# Elemental crystals: Fermi velocity and density of states near the Fermi level

Each row is one of 11 elemental crystals, and the columns give its Fermi velocity and density of states near the Fermi level as calculated with RPBE using GPAW. All structures had first been relaxed with a separate method, PBE.

```
crystal	structure	mean Fermi velocity (×10⁵ m/s)	DOS within 0.2 eV of the Fermi level (states/eV per atom)
Ni	fcc	2.867	1.65
Co	fcc	3.789	1.18
Ta	P6/mmm	4.539	1.07
Nb	P6/mmm	4.504	1.00
Zr	P6/mmm	3.180	0.96
Ti	P6/mmm	2.140	0.94
Co	P6_3/mmc	3.265	0.89
Ru	hcp	6.660	0.82
In	R-3m	14.670	0.42
Cu	fcc	10.895	0.30
Ag	fcc	13.991	0.27
```

Where the density of states near the Fermi level is higher, the Fermi velocity is usually lower. One pair that goes against it is Co (fcc) (density of states near the Fermi level 1.18 states/eV per atom, Fermi velocity 3.789 ×10⁵ m/s) and Ti (density of states near the Fermi level 0.94 states/eV per atom, Fermi velocity 2.140 ×10⁵ m/s). Co (fcc) has the higher density of states near the Fermi level, yet its Fermi velocity is higher.